We computed the minimum direct gap, lattice parameter a, maximum zone-centre phonon frequency without LO shift and minimum optical phonon frequency of 8 crystals of space group I4_1/a at the PBEsol level in VASP 6.6.1, and the table gathers the values.

| crystal | minimum direct gap (eV) | a (Å) | max. phonon at Γ, no LO shift (cm⁻¹) | min. optical phonon at Γ (cm⁻¹) |
|---|---|---|---|---|
| KTcS4 | 0.54 | 6.191 | 507.26 | −33 |
| KIO4 | 2.33 | 5.753 | 824.51 | 64 |
| AgTcO4 | 1.48 | 5.258 | 866.07 | 70 |
| CaWO4 | 3.99 | 5.234 | 902.92 | 73 |
| CaTeO4 | 2.04 | 5.254 | 752.29 | 89 |
| ZrSiO4 | 4.37 | 4.739 | 875.01 | 198 |
| BaWO4 | 4.65 | 5.614 | 916.36 | 58 |
| HfSiO4 | 5.02 | 4.713 | 885.95 | 152 |

The maximum zone-centre phonon frequency without LO shift and the minimum direct gap largely go together in this set: a higher maximum zone-centre phonon frequency without LO shift usually comes with a larger minimum direct gap. One exception is given by AgTcO4 and KIO4: the maximum zone-centre phonon frequency without LO shift is higher for AgTcO4 (866.07 cm⁻¹) than for KIO4 (824.51 cm⁻¹), while the minimum direct gap is smaller for AgTcO4 (1.48 eV) than for KIO4 (2.33 eV).

HfSiO4 has the largest minimum direct gap in the table, at 5.02 eV, and KTcS4 has the smallest minimum direct gap, at 0.54 eV. For AgTcO4 and ZrSiO4 the maximum zone-centre phonon frequency without LO shift is nearly the same, 866.07 cm⁻¹ and 875.01 cm⁻¹, whereas the minimum direct gap differs clearly: 1.48 eV for AgTcO4 and 4.37 eV for ZrSiO4.

In the table of phonon frequencies, a negative value stands for an imaginary mode. Where such a value appears, the structure is not stable as given.